The surface energy, mean nearest-neighbour distance, band gap and density of states near the Fermi level of films with (11-20) faces

This table covers 13 films with (11-20) faces. Their surface energy, mean nearest-neighbour distance, band gap and density of states near the Fermi level were obtained from calculations with LDA in GPAW 26.7.0.

```
crystal         crystal structure   film  surface energy (J/m²)  mean nearest-neighbour distance (Å)  band gap (eV)  DOS within 0.2 eV of the Fermi level (states/eV per atom)
TaNbC2(11-20)                R-3m  9.4 Å                  3.679                               2.1383            0.0                                                       0.40
MoP(11-20)                WC type  6.4 Å                  2.792                               2.3772            0.0                                                       0.75
GaInSb2(11-20)                R3m  6.6 Å                  0.582                               2.6628            0.0                                                       0.09
Ge3C(11-20)                  P3m1  5.3 Å                  0.803                               2.0724            0.0                                                       0.58
V2CO(11-20)                  R-3m  7.3 Å                  2.866                               1.9497            0.0                                                       0.84
BaSi2(11-20)               P6/mmm  4.1 Å                  0.739                               2.6678            0.0                                                       0.39
WN(11-20)                 WC type  8.5 Å                  2.192                               2.0997            0.0                                                       0.53
ZnPd(11-20)                  R-3m  8.5 Å                  1.695                               2.5184            0.0                                                       0.36
Al3CoAu(11-20)               P3m1  8.2 Å                  1.693                               2.4128            0.0                                                       0.41
TlPb(11-20)                  R-3m  6.9 Å                  0.475                               3.1905            0.0                                                       0.54
HfTiN2(11-20)               P-6m2  4.5 Å                  3.137                               1.9913            0.0                                                       0.67
ZnCu(11-20)                  R-3m  3.9 Å                  1.684                               2.4654            0.0                                                       0.45
PtTe2(11-20)            CdI2 type  6.1 Å                  0.918                               2.5901            0.0                                                       0.43
```

As the surface energy increases, the mean nearest-neighbour distance tends to decrease. One departure from the trend concerns ZnPd(11-20) and Ge3C(11-20). The surface energy is 1.695 J/m² for ZnPd(11-20) and 0.803 J/m² for Ge3C(11-20), while the mean nearest-neighbour distance is 2.5184 Å and 2.0724 Å respectively, so the mean nearest-neighbour distance of ZnPd(11-20) is larger. Among the crystals listed, TlPb(11-20) has the largest mean nearest-neighbour distance, at 3.1905 Å, and V2CO(11-20) the smallest mean nearest-neighbour distance, at 1.9497 Å.